## Crystals that contain phosphorus and their formation energy and mean nearest-neighbour distance

We calculate the formation energy and mean nearest-neighbour distance of 11 crystals that contain phosphorus with r2SCAN in VASP, and the following table reports the results.

```
crystal        structure  formation energy (eV/atom)  mean nearest-neighbour distance (Å)
B3PN2              I-4m2                     -0.5872                                 1.68
Al2B4PN5            C222                     -0.8724                                 1.71
Ga4PN3                Pm                     -0.4323                                 2.00
Hf2Ni8AsP3          Amm2                     -0.7362                                 2.29
TiPtP2Cl2           P2/m                     -0.4756                                 2.30
Ag3PbP7           P2_1/m                     -0.0570                                 2.32
Ga3AsP2               Cc                     -0.4966                                 2.37
Al4SbP3             Amm2                     -0.5517                                 2.41
Al3Ga3SbAs3P2         Cm                     -0.4821                                 2.42
Ga7Sb3P4             R3m                     -0.3076                                 2.43
ThP            CsCl type                     -1.3040                                 3.08
```

In this table the formation energy and the mean nearest-neighbour distance show no clear relation.

Such calculations do not establish that all of these crystals can be made, and some of them have so far appeared only on paper.